We consider 7 point defects in crystals that contain silicon. Their maximum gap near the Fermi level and maximum atomic spin moment, given in the table, are results of PBE+D3 calculations carried out in GPAW. Before these calculations, the structures were relaxed with a different method, PBE.

| crystal | crystal structure | defect | max. gap near the Fermi level (eV) | max. spin moment of an atom (μB) |
|---|---|---|---|---|
| SiGeO4 | I-4 | Al-doped, +2.25% biaxial strain in the (001) plane, cell of 24 atoms | 4.382 | 0.12 |
| SiS2 | – | Ga-doped, sheet, cell of 24 atoms | 3.308 | 0.13 |
| SiO2 | C2 | 25% Ag | 3.203 | 0.22 |
| MgZnSiGeO6 | R3 | Ge vacancy, cell of 39 atoms | 2.822 | 0.33 |
| Si2GeN4 | Pm | Si vacancy (site 1 of 4), cell of 27 atoms | 2.634 | 0.33 |
| SnSiO4 | C222_1 | H interstitial, cell of 25 atoms | 1.802 | 0.26 |
| Cd3SiO5 | P4/nmm | Cd vacancy (5-fold site), cell of 35 atoms | 0.833 | 0.36 |

- A larger maximum gap near the Fermi level is generally accompanied by a smaller maximum atomic spin moment in this table.
- Consider, as a counterexample, the Ge vacancy in MgZnSiGeO6 and the H interstitial in SnSiO4. The maximum gap near the Fermi level is 2.822 eV for the Ge vacancy in MgZnSiGeO6 and 1.802 eV for the H interstitial in SnSiO4, whereas the maximum atomic spin moment is 0.33 μB and 0.26 μB, so the maximum atomic spin moment of the Ge vacancy in MgZnSiGeO6 is larger despite its larger maximum gap near the Fermi level.
- The maximum atomic spin moment is largest for the Cd vacancy in Cd3SiO5, which reaches 0.36 μB, and smallest for Al-doped SiGeO4, which has 0.12 μB.